Listed below are 13 crystals of space group Pm-3m that contain phosphorus. For each, the Debye temperature and mean nearest-neighbour distance were calculated with PET-MAD-S 1.6, using UPET.

| crystal | elastic Debye temperature (K) | mean nearest-neighbour distance (Å) |
|---|---|---|
| Lu4Bi3P | 211.4 | 3.0037 |
| Ca3PI3 | 247.6 | 3.0875 |
| Lu4Sb3P | 279.3 | 2.9563 |
| La4SbP3 | 298.8 | 3.0840 |
| Y3TlP4 | 321.1 | 2.8548 |
| Lu4As3P | 327.3 | 2.8138 |
| Mg3GaP | 331.6 | 2.6208 |
| Y3InP4 | 361.2 | 2.8327 |
| Y3GaP4 | 381.1 | 2.8095 |
| Y3AlP4 | 418.8 | 2.7987 |
| Y3ScP4 | 452.6 | 2.8040 |
| Lu4PN3 | 458.7 | 2.4810 |
| Ca3PF3 | 466.2 | 2.6389 |

Among these crystals, the mean nearest-neighbour distance is largest for Ca3PI3 (3.0875 Å). It is smallest for Lu4PN3 (2.4810 Å). The mean nearest-neighbour distance mostly falls as the Debye temperature rises. Crystals with a higher Debye temperature usually show a smaller mean nearest-neighbour distance. Y3ScP4 and Mg3GaP go against this tendency. Y3ScP4 has the higher Debye temperature of the two (452.6 K against 331.6 K). Yet its mean nearest-neighbour distance is larger (2.8040 Å against 2.6208 Å). Consider the series Y3AlP4 2.7987 Å, Y3GaP4 2.8095 Å, Y3InP4 2.8327 Å, Y3TlP4 2.8548 Å. One element moves down its group, and the mean nearest-neighbour distance rises at every step.